For 8 crystals of space group R3m I calculated the minimum direct gaps with revPBE, using ABINIT, and collected the results below. The crystal structures were relaxed with PBE beforehand. The mean atomic mass column isn't a calculated result. It follows directly from the formula.

| crystal | mean atomic mass (u) | minimum direct gap (eV) |
|---|---|---|
| ZnHgSeS | 94 | 0.250 |
| Cd2SeS | 84 | 0.691 |
| GaAlAs2 | 62 | 0.745 |
| ZnCdSeS | 72 | 1.153 |
| MgZnSeS | 50 | 1.959 |
| Al2AsP | 40 | 2.160 |
| HfTiPb2O6 | 74 | 2.830 |
| ZrSi3O8 | 25 | 4.672 |

On the whole, minimum direct gap goes down as mean atomic mass goes up: where the mean atomic mass is higher, the minimum direct gap tends to be smaller. This does not hold for HfTiPb2O6 and GaAlAs2, though: the mean atomic mass of HfTiPb2O6 is higher (74 u compared with 62 u), yet its minimum direct gap is larger than that of GaAlAs2 (2.830 eV compared with 0.745 eV). For the 4 crystals that contain sulfur, the minimum direct gap averages 1.013 eV. The others average 2.602 eV.